**Comparison of density and density of states near the Fermi level across crystals of space group P-6m2**

This page collects the density and density of states near the Fermi level of 15 crystals of space group P-6m2, as calculated with PBEsol in VASP. The column for mean atomic mass is derived from the formula alone and is not a calculated result.

```
crystal    density (g/cm³)  mean atomic mass (u)  DOS within 0.2 eV of the Fermi level (states/eV per atom)
Fe6NiPt              11.32                  73.6                                                        1.5
Mn6CoMo               9.18                  60.6                                                        1.3
La2Co2I               7.19                 104.5                                                        0.8
Mn3N                  8.29                  44.7                                                        0.7
BaPtSb                8.66                 151.4                                                        0.7
InNi3Bi              10.38                 100.0                                                        0.6
TaAl6W                7.12                  65.8                                                        0.6
CrFeB4                5.43                  25.2                                                        0.5
Al5Hg                 5.26                  55.9                                                        0.4
NbAlWC                9.59                  78.9                                                        0.4
NbInS2                5.61                  68.0                                                        0.3
Ta4WN5               15.40                  97.8                                                        0.2
HfIn2CdO6             7.44                  61.7                                                        0.1
ZnSiN2                5.02                  30.4                                                        0.1
Zn2PH                 4.28                  40.7                                                        0.1
```

- In this set, Zn2PH has the lowest density, at 4.28 g/cm³, and Ta4WN5 the highest density, at 15.40 g/cm³.
- The density and the mean atomic mass go roughly together in this table, in that a higher density usually comes with a higher mean atomic mass.
- Comparing Fe6NiPt and La2Co2I shows an exception. The density is higher for Fe6NiPt (11.32 g/cm³) than for La2Co2I (7.19 g/cm³). The mean atomic mass, however, is lower for Fe6NiPt (73.6 u) than for La2Co2I (104.5 u).
- Why is La2Co2I less dense than Fe6NiPt when its atoms are heavier? Its volume per atom is 24.152 Å³, against 10.799 Å³ for Fe6NiPt, and that is what decides it.
- Likewise, Mn3N and NbInS2 do not follow the trend. The density of Mn3N is higher, at 8.29 g/cm³ against 5.61 g/cm³ for NbInS2, yet the mean atomic mass of Mn3N, 44.7 u, is lower than that of NbInS2, 68.0 u.
- NbInS2 has heavier atoms than Mn3N but is less dense. The reason is the volume per atom, which is 20.114 Å³ for NbInS2 and 8.950 Å³ for Mn3N.
- Taking only the 3 crystals that contain tungsten, the mean density is 10.70 g/cm³. For the others it is 7.34 g/cm³.